For 15 point defects in crystals that contain yttrium, the distance to the site's neighbours and change in volume per atom were calculated with PET-OMat-S, using UPET. The results are given in the following table.

| crystal | crystal structure | defect | mean distance to neighbours (Å) | change in volume (%) |
|---|---|---|---|---|
| Y2C3N6 | C2/m | Ge-doped, cell of 33 atoms | 1.760 | 5.2 |
| LaYAl2O6 | R32 | Ge-doped, cell of 40 atoms | 1.927 | 0.6 |
| LaYNb2O8 | C2 | N-doped, cell of 24 atoms | 1.970 | 0.2 |
| YB6 | Pm-3m | Al-doped, cell of 28 atoms | 2.031 | 7.1 |
| Ba2YTaO6 | Fm-3m | Sn-doped, cell of 40 atoms | 2.091 | 0.3 |
| YScIn2N4 | R-3m | Mg-doped, cell of 32 atoms | 2.323 | -0.5 |
| YSc2In2N5 | Cm | O-doped, cell of 30 atoms | 2.379 | 0.1 |
| Y3ScO6 | R3 | Bi-doped, cell of 30 atoms | 2.399 | 1.4 |
| YSc2N3 | C2/m | Cd-doped, cell of 24 atoms | 2.453 | 1.7 |
| CaYMg4 | F-43m | Mn-doped, cell of 24 atoms | 2.944 | -1.2 |
| YNi5 | P6/mmm | Sr-doped, cell of 36 atoms | 3.076 | 1.1 |
| LiYGa4 | P-6m2 | 16.7% Hf | 3.107 | -1.4 |
| Y5Si3 | P6_3/mcm | Sn-doped, cell of 32 atoms | 3.265 | 1.3 |
| Y | hcp | La-doped, cell of 36 atoms | 3.627 | 0.4 |
| YMg2 | P6_3/mmc | 25% Sr | 3.666 | 4.3 |

The distance to the site's neighbours did not follow the change in volume per atom in any recognizable way among these crystals. The largest change in volume per atom in the table was found for Al-doped YB6 (7.1 %), the smallest for LiYGa4 with 16.7% Hf (-1.4 %).